Notes on maximum atomic spin moment, density of states near the Fermi level and degree of spin polarisation near the Fermi level of crystals of space group I-42m

For 6 crystals of space group I-42m I calculated the maximum atomic spin moment, density of states near the Fermi level and degree of spin polarisation near the Fermi level with PBE, using SIESTA. The results are in the table. The mean atomic mass needs no calculation beyond the formula itself.

| crystal | mean atomic mass (u) | max. spin moment of an atom (μB) | DOS within 0.2 eV of the Fermi level (states/eV per atom) | degree of spin polarisation (%) |
|---|---|---|---|---|
| SrRu2PbO6 | 59.3 | 1.199 | 0.49 | 31.6 |
| NaLaRu2O6 | 46.0 | 0.951 | 0.69 | 21.7 |
| Ga2NiSe4 | 73.4 | 1.153 | 0.60 | 70.5 |
| CaRu2PbO6 | 54.5 | 1.156 | 0.56 | 39.0 |
| MnCu2SnS4 | 53.6 | 4.368 | 0.14 | 19.1 |
| SrCaRu2O6 | 42.6 | 1.154 | 0.52 | 33.0 |

On the whole, the density of states near the Fermi level is lower where the maximum atomic spin moment is larger. One pair that does not fit is CaRu2PbO6 (maximum atomic spin moment 1.156 μB, density of states near the Fermi level 0.56 states/eV per atom) and SrCaRu2O6 (maximum atomic spin moment 1.154 μB, density of states near the Fermi level 0.52 states/eV per atom). The maximum atomic spin moment of CaRu2PbO6 is larger, and still its density of states near the Fermi level is higher.